For 15 crystals that contain gallium, the effective hole mass, volume per atom and lattice thermal conductivity at 300 K were computed at the PBEsol level with VASP 6.6.1. The values are given in the table.

```
crystal	structure	hole mass (mₑ)	volume per atom (Å³)	lattice thermal conductivity at 300 K (W/(m K))
GaAlN2	Pmc2_1	0.60	10.911	121
Ga3AlN4	I-42m	0.45	11.137	112
GaInN2	Pmc2_1	0.18	13.294	70
AlGa3P4	P-43m	0.24	20.197	55
AlGaIn2N4	I-4	0.32	12.987	53
AlGa3P4	Amm2	0.24	20.183	50
ScGaN2	P-4m2	1.25	12.806	50
YAl2GaN4	P-42m	1.60	12.378	36
Al2Ga4As3P3	P3m1	0.22	21.463	33
Ga3As2P	I-4m2	0.12	21.798	32
Ga2InAsP2	I-4m2	0.13	22.655	31
Ga2InAsP2	P3m1	0.12	22.705	30
Ga3AlAs4	P3m1	0.13	22.760	29
Al2Ga3Sb5	Imm2	0.08	28.900	28
AlGaInAs3	Imm2	0.09	24.507	17
```

Among these crystals, the lattice thermal conductivity at 300 K was highest for GaAlN2, with 121 W/(m K), and lowest for AlGaInAs3, with 17 W/(m K). Across the table, the volume per atom mostly decreased where the lattice thermal conductivity at 300 K increased. Against this tendency, the lattice thermal conductivity at 300 K of AlGa3P4 (P-43m) (55 W/(m K)) exceeded that of YAl2GaN4 (36 W/(m K)), while the volume per atom of AlGa3P4 (P-43m), at 20.197 Å³, was larger than that of YAl2GaN4, at 12.378 Å³. Whether every crystal considered here can be synthesised was not addressed by these calculations, and some of them are known only in theory.